For 12 crystals that contain barium, the density and volume per atom were calculated with rigid-ion Morse in LAMMPS, and the table gathers the results. The mean atomic mass is not a calculated result. It follows directly from the chemical formula.

```
crystal,structure,density (g/cm³),mean atomic mass (u),volume per atom (Å³)
BaSrZrSnO6,P4_2/mmc,6.22,53.09,14.2
BaSrZrSnO6,P4mm,6.21,53.09,14.2
BaSrTiSnO6,P4/mmm,6.17,48.75,13.1
BaZrAl2O6,I-42m,5.80,37.85,10.8
Ba3CaZr4O12,P-42m,5.75,50.45,14.6
Ba2SrTi3O9,Cmmm,5.72,43.32,12.6
BaSrZrTiO6,Pmmm,5.66,46.00,13.5
BaSrO2,P4/mmm,5.61,64.24,19.0
BaTiO3,R-3,5.20,46.64,14.9
BaTiAl2O6,I-42m,5.00,33.52,11.1
BaSr2MgSi2O8,P-3m1,4.55,37.22,13.6
BaAl2Si2O8,P-3,3.35,28.88,14.3
```

Across the table, densities run from 3.35 g/cm³ for BaAl2Si2O8 to 6.22 g/cm³ for BaSrZrSnO6 (P4_2/mmc). Crystals with a higher mean atomic mass tend to have a higher density as well. The rule does not hold for every pair. BaSrO2 has a higher mean atomic mass than BaSrTiSnO6 (64.24 u against 48.75 u), yet a lower density (5.61 g/cm³ against 6.17 g/cm³). BaSrO2 has heavier atoms than BaSrTiSnO6, yet it is the less dense crystal. The explanation lies in the volume per atom, 19.0 Å³ for BaSrO2 and 13.1 Å³ for BaSrTiSnO6. Dividing the mean atomic mass by this larger volume gives BaSrO2 the lower density. A close match in mean atomic mass does not guarantee one in density. BaZrAl2O6 (37.85 u) and BaSr2MgSi2O8 (37.22 u) show this, with densities of 5.80 g/cm³ and 4.55 g/cm³. Averaged over the 3 crystals that contain tin, the density comes to 6.20 g/cm³. For the others it is 5.18 g/cm³.